We calculated the maximum shift of a host atom, outward shift of the neighbours and defect formation energy of 7 point defects in crystals that contain lead with PBE, using SIESTA 5.4.2, and collect the results in the table below.

| crystal | crystal structure | defect | max. shift of a host atom (Å) | mean outward shift of neighbours (Å) | defect formation energy (eV) |
|---|---|---|---|---|---|
| PbS | rock salt | S vacancy, cell of 31 atoms | 0.06 | -0.06 | 0.99 |
| PbIF | – | I vacancy, sheet, cell of 23 atoms | 0.09 | 0.00 | 2.89 |
| YAuPb | half-Heusler | Y-on-Pb antisite, cell of 24 atoms | 0.14 | -0.14 | 1.15 |
| PbSb2O6 | P-31m | Pb-on-Sb antisite, cell of 27 atoms | 0.16 | 0.16 | 3.13 |
| CaPbF4 | R-3m | F vacancy (next to 1 Ca, 6 F and 3 Pb), −1% biaxial strain in the (0001) plane, cell of 23 atoms | 0.26 | -0.02 | 5.31 |
| CdPb5TeS5 | Cm | Pb vacancy (site 5 of 5), cell of 23 atoms | 0.83 | 0.19 | 2.03 |
| SiGe2Pb3 | P3m1 | Pb vacancy (next to 4 Ge), cell of 23 atoms | 3.18 | -0.92 | 0.65 |

We find no evident connection between the maximum shift of a host atom and the defect formation energy for this set of crystals. The maximum shift of a host atom ranges from 0.06 Å for the S vacancy in PbS to 3.18 Å for the Pb vacancy in SiGe2Pb3. The defects are neutral, and their energies refer to atoms exchanged with the pure elements.